### Table of volume per atom and elastic constant C11 for crystals that contain indium

For 10 crystals that contain indium, the volume per atom and elastic constant C11 were calculated with PET-MAD-S 1.6 using UPET. The values are given below.

| crystal | structure | volume per atom (Å³) | C11 (GPa) |
|---|---|---|---|
| KGaIn2 | F-43m | 26.8 | 35.2 |
| LiIn2Ag | F-43m | 20.1 | 37.9 |
| Al3In2P4N | R3m | 20.3 | 74.3 |
| AlIn4Sb3P2 | R3m | 30.0 | 85.7 |
| In4AsP3 | P3m1 | 26.4 | 103.7 |
| TiInAgPd | F-43m | 17.1 | 116.4 |
| In3AsPN | P3m1 | 22.9 | 118.6 |
| Ga2InAsN2 | P3m1 | 16.2 | 175.8 |
| InPd7 | Fm-3m | 15.4 | 187.3 |
| YGaIn2O6 | R3 | 12.2 | 295.0 |

- Where a crystal has a higher elastic constant C11 than another, its volume per atom is in most cases smaller.
- An exception is found for In4AsP3 and LiIn2Ag: In4AsP3 has the higher elastic constant C11 of the two (103.7 GPa against 37.9 GPa), yet its volume per atom is larger (26.4 Å³ against 20.1 Å³).
- In terms of elastic constant C11, YGaIn2O6 comes out on top with 295.0 GPa, and KGaIn2 at the bottom with 35.2 GPa.